## Calculated electron affinity and minimum direct gap of films with (110) faces

Below are 16 films with (110) faces. For each one the electron affinity and minimum direct gap were calculated with HSE06@PBE, using GPAW. All structures were first relaxed. This was done with PBEsol.

| crystal | crystal structure | film | electron affinity (eV) | minimum direct gap (eV) |
|---|---|---|---|---|
| C(110) | diamond | 10.1 Å, H-capped | 0.80 | 2.833 |
| Rb4HCl3(110) | P4/mmm | 6.5 Å | 0.80 | 3.977 |
| CsBr(110) | CsCl type | 9.0 Å | 1.07 | 4.947 |
| ZrSiO4(110) | I4_1/amd | 4.7 Å | 3.10 | 5.941 |
| ZnS(110) | zinc blende | 9.5 Å | 3.24 | 3.617 |
| AlGaInP3(110) | C222_1 | 5.3 Å | 3.29 | 1.748 |
| HfSiO4(110) | I4_1/amd | 4.6 Å | 3.33 | 5.791 |
| Cs2InAgF6(110) | Fm-3m | 12.7 Å | 3.42 | 4.166 |
| ZnSe(110) | zinc blende | 6.0 Å | 3.44 | 2.946 |
| GaP(110) | zinc blende | 3.8 Å | 3.47 | 2.833 |
| ZnTe(110) | zinc blende | 6.4 Å | 3.47 | 2.687 |
| InAgS2(110) | I-42d | 6.2 Å | 4.05 | 2.517 |
| GeSe2(110) | I-42d | 6.1 Å | 4.08 | 2.019 |
| GaAlP2(110) | I-42d | 9.6 Å | 4.32 | 2.203 |
| SnS2(110) | I-42d | 8.1 Å | 4.57 | 2.709 |
| HgS(110) | – | 10 Å, S at the surface | 4.79 | 1.293 |

Crystals with a larger minimum direct gap mostly have a smaller electron affinity. The trend has exceptions. One is HfSiO4(110). Its minimum direct gap is 5.791 eV, above the 2.833 eV of C(110). But its electron affinity, 3.33 eV, is larger than the 0.80 eV of C(110).

Compare SnS2(110) and AlGaInP3(110) as well. The minimum direct gap is 2.709 eV for SnS2(110) and 1.748 eV for AlGaInP3(110). The larger minimum direct gap thus belongs to SnS2(110). Even so, the electron affinity of SnS2(110) (4.57 eV) is larger than that of AlGaInP3(110) (3.29 eV). 4 crystals in the table contain sulfur. Their mean electron affinity is 4.16 eV. The other crystals have a mean electron affinity of 2.88 eV.